We calculated the elastic constant C11, elastic constant C44, density and Debye temperature of 12 crystals of three elements with MACE-MPA-0, using MACE, and collected the results in this table.

| crystal | structure | C11 (GPa) | C44 (GPa) | density (g/cm³) | elastic Debye temperature (K) |
|---|---|---|---|---|---|
| FeNiAu2 | P4/mmm | 206.8 | 81.4 | 14.1 | 256.19 |
| Ni2PdPt | P4mm | 326.0 | 107.0 | 13.0 | 345.27 |
| TiNbRu2 | Heusler | 254.5 | 54.5 | 9.3 | 307.52 |
| Cu2SnBi | P-6m2 | 89.5 | 28.0 | 9.2 | 184.72 |
| ScAuSn | half-Heusler | 121.3 | 38.9 | 8.6 | 234.58 |
| Mn2NiAg | P4/mmm | 169.7 | 78.4 | 7.9 | 332.46 |
| LaCd2Ge2 | P-3m1 | 113.3 | 22.6 | 6.6 | 229.53 |
| CdCu5O6 | P3m1 | 140.4 | 12.1 | 5.9 | 230.00 |
| Ge2TeSe | R3m | 75.2 | 9.4 | 5.7 | 167.60 |
| ZrCoO3 | R-3 | 261.5 | 56.6 | 5.4 | 473.82 |
| YAlO3 | R-3 | 287.9 | 73.5 | 4.7 | 566.63 |
| GeSiC2 | P3m1 | 370.2 | 101.4 | 4.5 | 765.86 |

At 370.2 GPa, the elastic constant C11 of GeSiC2 is the highest elastic constant C11 here. The lowest elastic constant C11 is that of Ge2TeSe, at 75.2 GPa. There is a general tendency here: the elastic constant C11 is mostly higher where the Debye temperature is higher. ScAuSn and CdCu5O6 go against the trend. With 234.58 K against 230.00 K, ScAuSn has the higher Debye temperature, yet its elastic constant C11 of 121.3 GPa is lower than the 140.4 GPa of CdCu5O6.